Transverse speed of sound, elastic constant C11, maximum zone-centre phonon frequency without LO shift and Poisson's ratio for a set of crystals that contain sodium

The table below lists the transverse speed of sound, elastic constant C11, maximum zone-centre phonon frequency without LO shift and Poisson's ratio of 8 crystals that contain sodium, calculated with PET-OMAD-S in UPET.

```
crystal      structure  transverse speed of sound (km/s)  C11 (GPa)  max. phonon at Γ, no LO shift (cm⁻¹)  Poisson's ratio
Na2ZrMoO6           R3                              3.51        203                                   876           0.2879
NaYS2             R-3m                              3.11        104                                   273           0.2238
Na2Mg3P2S       P4/mmm                              3.55         93                                   405           0.2628
NaZn2      cubic Laves                              2.17         66                                   212           0.2630
Cs2NaInF6        Fm-3m                              2.03         62                                   469           0.2691
NaCl         rock salt                              2.64         54                                   166           0.2472
Na3BiSe4         I-43m                              1.22         34                                   201           0.3568
KNa2          P6_3/mmc                              1.27          9                                   138           0.3779
```

On the whole, the elastic constant C11 is higher where the maximum zone-centre phonon frequency without LO shift is higher, though the tendency is not strict. Comparing Cs2NaInF6 with NaYS2 gives a counterexample. The maximum zone-centre phonon frequency without LO shift is higher for Cs2NaInF6 (469 cm⁻¹ against 273 cm⁻¹), while the elastic constant C11 is lower (62 GPa against 104 GPa). Of the crystals in the table, Na2ZrMoO6 has the highest maximum zone-centre phonon frequency without LO shift (876 cm⁻¹) and KNa2 the lowest (138 cm⁻¹).